### Comparing effective electron mass and band gap among crystals of space group R32 that contain oxygen

Here we look at 13 crystals of space group R32 that contain oxygen. Their effective electron mass and band gap, as listed below, are results of calculations with PBEsol, performed in GPAW. All structures had been relaxed beforehand, using PBE.

```
crystal    electron mass (mₑ)  band gap (eV)
BaAl2B2O7                0.57           4.64
LaYAl2O6                 1.29           4.49
LuYO3                    0.41           4.16
LaLuSc2O6                0.65           3.70
Ca2SiCO6                 0.70           3.66
ScGaO3                   0.41           3.58
LaYGa2O6                 0.48           3.43
BaHfAl2O6                0.50           3.09
LuGaO3                   0.29           2.65
LaAl2BiO6                0.32           2.57
AlInO3                   0.25           2.25
LuInO3                   0.26           2.14
GaInO3                   0.16           1.30
```

There is a general tendency for the band gap to be larger where the effective electron mass is larger. Not every crystal fits this picture. For BaHfAl2O6 the effective electron mass is 0.50 mₑ, which is larger than the 0.41 mₑ of LuYO3, but for LuYO3 the band gap is 4.16 eV, and that of BaHfAl2O6, 3.09 eV, is smaller. Among these crystals, the band gap is largest for BaAl2B2O7 and smallest for GaInO3, with values of 4.64 eV and 1.30 eV respectively.